Substitution energy and distance to the site's neighbours in manganese-doped crystals from calculations

I calculated the substitution energy and distance to the site's neighbours of 6 manganese-doped crystals with SevenNet-l3i5. The program used was SevenNet 0.13.0. The results are collected in the table.

| crystal | crystal structure | defect | substitution energy (eV) | mean distance to neighbours (Å) |
|---|---|---|---|---|
| Au | fcc | Mn-doped, cell of 27 atoms | −0.035 | 2.9003 |
| WMo | C2/m | Mn-doped, cell of 24 atoms | 0.592 | 2.7088 |
| Ni | fcc | Mn-doped, cell of 27 atoms | −0.522 | 2.4817 |
| CdZnS2 | P3m1 | Mn-doped, cell of 32 atoms | 0.303 | 2.4386 |
| Ge2Sn | P3m1 | Mn-doped, cell of 24 atoms | 1.091 | 2.4380 |
| ZrTa4C5 | R-3m | Mn-doped, cell of 40 atoms | 3.380 | 2.2456 |

When the substitution energy is higher, the distance to the site's neighbours is usually smaller. One exception can be seen when Mn-doped Au is compared with Mn-doped Ni. Mn-doped Au has the higher substitution energy, −0.035 eV against −0.522 eV. But its distance to the site's neighbours is larger, 2.9003 Å against 2.4817 Å. Among these crystals, the substitution energy is highest for Mn-doped ZrTa4C5, with 3.380 eV. It is lowest for Mn-doped Ni, with −0.522 eV.

The defect energies assume exchange of atoms with the pure elements. The defects themselves are neutral.